# Results for films that contain gallium: density of states near the Fermi level and surface energy

Listed in the table are the density of states near the Fermi level and surface energy of 8 films that contain gallium, computed with PBEsol using the GPAW 26.7.0 with local orbitals code.

| crystal | crystal structure | film | DOS within 0.2 eV of the Fermi level (states/eV per atom) | surface energy (J/m²) |
|---|---|---|---|---|
| Ta2GaC(10-10) | P6_3/mmc | 13.4 Å | 0.4 | 3.19 |
| MnGaCo2(110) | Heusler | 6.0 Å | 1.0 | 2.69 |
| MgSc2Ga2(100) | P4/mbm | 14.5 Å | 0.8 | 1.58 |
| Ga2InTl3C3(10-10) | P-62m | 10.7 Å | 0.2 | 1.09 |
| AlGaAu(110) | P4mm | 12.9 Å | 0.3 | 0.91 |
| GaAlSb2(010) | Cm | 8.3 Å | 0.4 | 0.61 |
| AlGaBSb3(11-20) | P3m1 | 6.2 Å | 0.2 | 0.47 |
| GaBi(110) | zinc blende | 6.7 Å | 0.2 | 0.44 |

A higher surface energy and a higher density of states near the Fermi level tend to go together in these crystals, even if not every crystal fits the pattern. Look at Ga2InTl3C3(10-10) and GaAlSb2(010) to see that the rule is not strict: Ga2InTl3C3(10-10) has a higher surface energy (1.09 J/m² against 0.61 J/m²), but a lower density of states near the Fermi level (0.2 states/eV per atom against 0.4 states/eV per atom).